Table of maximum shift of a host atom, outward shift of the neighbours and defect formation energy for point defects in crystals that contain iron

Calculated with MACE-MPA-0 in MACE 0.3.16: maximum shift of a host atom, outward shift of the neighbours and defect formation energy for 6 point defects in crystals that contain iron.

```
crystal   crystal structure                                      defect  max. shift of a host atom (Å)  mean outward shift of neighbours (Å)  defect formation energy (eV)
LaFe4P12               Im-3                 P vacancy, cell of 33 atoms                           0.24                                 0.131                         2.864
FeGe                 P6/mmm  Ge vacancy (site 2 of 2), cell of 35 atoms                           0.14                                 0.013                         2.107
FeAsS                P2_1/c          Fe-on-S antisite, cell of 36 atoms                           0.09                                 0.029                         3.258
FeSe2                  Pnnm         Se-on-Fe antisite, cell of 24 atoms                           0.27                                 0.244                         3.671
RbFeTe2                C2/c                Rb vacancy, cell of 31 atoms                           0.18                                 0.014                         2.154
AlFe3                 Fm-3m         Fe-on-Al antisite, cell of 32 atoms                           0.05                                -0.047                         0.038
```

Outward shift of the neighbours tends to be larger where maximum shift of a host atom is larger. One exception: the maximum shift of a host atom of the Ge vacancy in FeGe is larger than that of the Fe-on-S antisite in FeAsS, 0.14 Å against 0.09 Å, yet its outward shift of the neighbours, 0.013 Å, is smaller than 0.029 Å. Of all entries, the Se-on-Fe antisite in FeSe2 has the largest maximum shift of a host atom, 0.27 Å, and the Fe-on-Al antisite in AlFe3 the smallest maximum shift of a host atom, 0.05 Å.

Neutral defects only. Energies assume exchange of atoms with the pure elements.